# Worked example: distance to the site's neighbours, change in volume per atom and substitution energy of oxygen-doped crystals that contain silicon

The table below lists the distance to the site's neighbours, change in volume per atom and substitution energy of 9 oxygen-doped crystals that contain silicon. All values were calculated with r2SCAN in VASP 6.6.1.

```
crystal    crystal structure                     defect  mean distance to neighbours (Å)  change in volume (%)  substitution energy (eV)
Ti6AlSiC4              P-6m2  O-doped, cell of 48 atoms                            2.156                -0.480                     -3.70
Si5C                    P2/m  O-doped, cell of 24 atoms                            1.476                 4.487                     -1.60
Si2SnN4                   Cc  O-doped, cell of 28 atoms                            1.711                 0.489                     -1.12
ZrSiS                 P4/nmm  O-doped, cell of 24 atoms                            2.572                -2.267                     -0.98
Si3Sn3N8                 P-6  O-doped, cell of 28 atoms                            1.810                 1.178                     -0.65
SiGe5N8                   Pm  O-doped, cell of 28 atoms                            1.924                 1.764                     -0.15
Si                   diamond  O-doped, cell of 54 atoms                            2.224                -1.433                     -0.08
Si3Ge3N8                  R3  O-doped, cell of 28 atoms                            1.882                 1.736                      0.86
Si3N4                   P31c  O-doped, cell of 28 atoms                            1.801                 0.651                      1.73
```

In general, the distance to the site's neighbours tends to be smaller where the change in volume per atom is larger. This is a tendency, not a strict rule. Not all crystals follow the trend, as O-doped SiGe5N8 and O-doped Si2SnN4 show. The change in volume per atom is larger for O-doped SiGe5N8 (1.764 % versus 0.489 %), but the distance to the site's neighbours of O-doped SiGe5N8, 1.924 Å, is larger than that of O-doped Si2SnN4, 1.711 Å.

A second case of this kind is given by O-doped Si3Ge3N8 and O-doped Si3N4. The change in volume per atom is 1.736 % for O-doped Si3Ge3N8 and 0.651 % for O-doped Si3N4, so it is larger for O-doped Si3Ge3N8. The distance to the site's neighbours, however, is 1.882 Å for O-doped Si3Ge3N8 and 1.801 Å for O-doped Si3N4, which means that it is larger for O-doped Si3Ge3N8. For the 5 crystals that contain nitrogen, the distance to the site's neighbours averages 1.826 Å. The remaining crystals average 2.107 Å. The largest distance to the site's neighbours in the table is found for O-doped ZrSiS (2.572 Å), and the smallest distance to the site's neighbours for O-doped Si5C (1.476 Å). Here the defects carry no charge. Atoms are taken from or given to the pure elements when the energies are calculated.